### Maximum atomic spin moment and degree of spin polarisation near the Fermi level in a set of crystals of space group I4/m

For 7 crystals of space group I4/m, the maximum atomic spin moment and degree of spin polarisation near the Fermi level were obtained from PBE calculations carried out with the unnamed plane-wave code, and the results are collected in the following table. The mean atomic mass is not a result of the calculations but follows directly from the chemical formula.

```
crystal    max. spin moment of an atom (μB)  mean atomic mass (u)  degree of spin polarisation (%)
Sr2ZrRuO6                              1.09                 46.35                            100.0
Sr2TiRuO6                              1.06                 42.02                             99.6
Ca2TiRuO6                              1.06                 32.51                            100.0
TiRuPb2O6                              1.05                 65.93                             99.7
La2ScTiO6                              0.44                 46.66                             73.3
Lu2ScTiO6                              0.43                 53.88                             81.9
Y2ScTiO6                               0.41                 36.66                             80.5
```

A higher degree of spin polarisation near the Fermi level is usually accompanied by a larger maximum atomic spin moment in this table. Not every pair follows the trend. TiRuPb2O6, whose degree of spin polarisation near the Fermi level is higher than that of Sr2TiRuO6 (99.7 % versus 99.6 %), has a maximum atomic spin moment of 1.05 μB, which is smaller than the 1.06 μB found for Sr2TiRuO6. Of all the entries, Sr2ZrRuO6 shows the largest maximum atomic spin moment (1.09 μB) and Y2ScTiO6 the smallest (0.41 μB).